**Data for crystals that contain iridium: densities of states near the Fermi level**

This table holds calculated densities of states near the Fermi level for 8 crystals that contain iridium. I ran the calculations in Quantum ESPRESSO 7.5 at the PBEsol level. I did not calculate the mean atomic mass. It follows directly from the formula of each crystal.

```
crystal	structure	DOS within 0.2 eV of the Fermi level (states/eV per atom)	mean atomic mass (u)
Pt5Ir4	I4/mmm	1.42	193.8
TiIr4Mo	F-43m	1.31	152.1
RhIr3	I4/mmm	0.99	169.9
Cu3IrN	Pm-3m	0.71	79.4
La2AuIrSi2	Imm2	0.65	120.5
LiCuIr2O6	R3	0.56	55.1
Ni3IrSi4	Pm	0.27	60.1
PtIrSiGe	P2_1/m	0.15	122.0
```

As a rule, the mean atomic mass and the density of states near the Fermi level rise together in this table, though not in every case. The tendency does not hold for PtIrSiGe and Cu3IrN. The mean atomic mass of PtIrSiGe is higher (122.0 u against 79.4 u), but its density of states near the Fermi level (0.15 states/eV per atom) is lower than that of Cu3IrN (0.71 states/eV per atom). Separating out the 3 crystals that contain silicon gives a mean density of states near the Fermi level of 0.36 states/eV per atom for them and 1.00 states/eV per atom for the rest.